# Computed Fermi velocities of crystals of the WC type

We run FLEUR with LDA on 9 crystals of the WC type and report their calculated Fermi velocities in the table. A relaxation with PBE precedes these calculations and fixes the structures. The formula alone fixes the mean atomic mass, so the calculations do not affect it.

| crystal | mean atomic mass (u) | mean Fermi velocity (×10⁵ m/s) |
|---|---|---|
| HfV | 114.72 | 2.099 |
| CoAg | 83.40 | 2.681 |
| CoRh | 80.92 | 3.053 |
| AgRu | 104.47 | 3.159 |
| NiCu | 61.12 | 3.299 |
| InNi | 86.76 | 5.065 |
| MoN | 54.98 | 6.168 |
| AlAg | 67.43 | 9.805 |
| GaP | 50.35 | 10.186 |

Crystals with a higher mean atomic mass mostly have a lower Fermi velocity. One exception involves AgRu and CoAg. The mean atomic mass of AgRu is higher (104.47 u against 83.40 u), but its Fermi velocity is higher (3.159 ×10⁵ m/s against 2.681 ×10⁵ m/s). At 10.186 ×10⁵ m/s, the Fermi velocity of GaP exceeds that of every other crystal here, and at 2.099 ×10⁵ m/s, the Fermi velocity of HfV falls below all the rest.